Band gap and lattice parameter c of crystals of space group Pmmn that contain sulfur

Values of band gap and lattice parameter c for 7 crystals of space group Pmmn that contain sulfur are given below. They were computed with Quantum ESPRESSO using PBEsol.

```
crystal	band gap (eV)	c (Å)
MgPbS2	1.05	7.955
ZnPbS2	0.30	7.842
CaZnS2	2.14	7.466
BaFe2S2O	0.00	6.469
Fe2PbS2O	0.00	6.295
SrFe2S2O	0.00	6.278
CaFe2S2O	0.00	6.133
```

Lattice parameter c: maximum 7.955 Å for MgPbS2, minimum 6.133 Å for CaFe2S2O. Lattice parameter c and band gap tend to rise together across the table. One exception: lattice parameter c is 7.955 Å for MgPbS2 and 7.466 Å for CaZnS2, while band gap is 1.05 eV for MgPbS2 and 2.14 eV for CaZnS2, so the band gap of MgPbS2 is smaller despite its larger lattice parameter c. Lattice parameter c increases at every step down the group in the series CaFe2S2O 6.133 Å, SrFe2S2O 6.278 Å, BaFe2S2O 6.469 Å.

PBEsol band gaps are typically below measured values.